We calculated the surface energy and density of states at the Fermi level of 8 films that contain silicon with r2SCAN, using the unnamed plane-wave code, and collected the results in this table.

```
crystal        crystal structure    film  surface energy (J/m²)  DOS at the Fermi level (states/eV per atom)
MoSi2(110)                I4/mmm   6.8 Å                  2.277                                         0.49
NiPtSi2(010)              Pmn2_1   5.4 Å                  1.923                                         0.70
TiSi2(010)                  Immm  11.9 Å                  1.911                                         0.38
NbSiC2(11-20)                R3m   9.6 Å                  1.782                                         0.29
Co2NiSi6(100)             I4/mmm   3.8 Å                  1.740                                         0.44
CoSi2(111)              fluorite  18.6 Å                  1.714                                         0.47
NiPtSiGe(100)             Pmn2_1  10.7 Å                  1.575                                         0.30
Si9Pb(11-20)                 R3m   7.9 Å                  1.327                                         0.25
```

The highest density of states at the Fermi level in the table belongs to NiPtSi2(010), at 0.70 states/eV per atom, and the lowest density of states at the Fermi level belongs to Si9Pb(11-20), at 0.25 states/eV per atom. In most cases, the crystals with a higher density of states at the Fermi level also show a higher surface energy. Compare CoSi2(111) with TiSi2(010). Although the density of states at the Fermi level of CoSi2(111) is higher (0.47 states/eV per atom against 0.38 states/eV per atom), its surface energy is lower, at 1.714 J/m² against 1.911 J/m².